### Electron affinity, ionisation energy and minimum direct gap of films that contain silicon

We calculate the electron affinity, ionisation energy and minimum direct gap of 8 films that contain silicon with PBE0@PBE, using GPAW, and collect the results below. Before these runs, PBEsol relaxes each crystal structure.

```
crystal       crystal structure              film  electron affinity (eV)  ionisation energy (eV)  minimum direct gap (eV)
Si2Ge(001)                 C2/m  10.0 Å, H-capped                     3.0                   5.632                      2.8
SnSiO4(010)                Cmmm            12.9 Å                     5.0                   8.996                      4.1
SiGe(110)           zinc blende   7.8 Å, H-capped                     2.8                   5.241                      2.5
HfSiO4(010)                Cmmm             6.5 Å                     4.4                   9.039                      4.7
SiGeO4(010)                  Pc             7.1 Å                     4.0                   9.763                      5.7
Y2Si2O7(110)               C2/m             5.4 Å                     1.6                   7.851                      6.2
SiO2(0001)               P3_121             7.3 Å                     4.0                  10.267                      6.3
SiTe2(110)                I-42d            20.0 Å                     4.0                   6.171                      2.4
```

At 6.3 eV, the minimum direct gap of SiO2(0001) is the largest in the set. SiTe2(110) has the smallest, 2.4 eV. The ionisation energy and the minimum direct gap mostly increase together across the table.

One exception is HfSiO4(010) compared with Y2Si2O7(110). Its ionisation energy is higher (9.039 eV against 7.851 eV), while its minimum direct gap is smaller (4.7 eV against 6.2 eV). Averaged over the 5 crystals that contain oxygen, the minimum direct gap is 5.4 eV. The other crystals average 2.6 eV.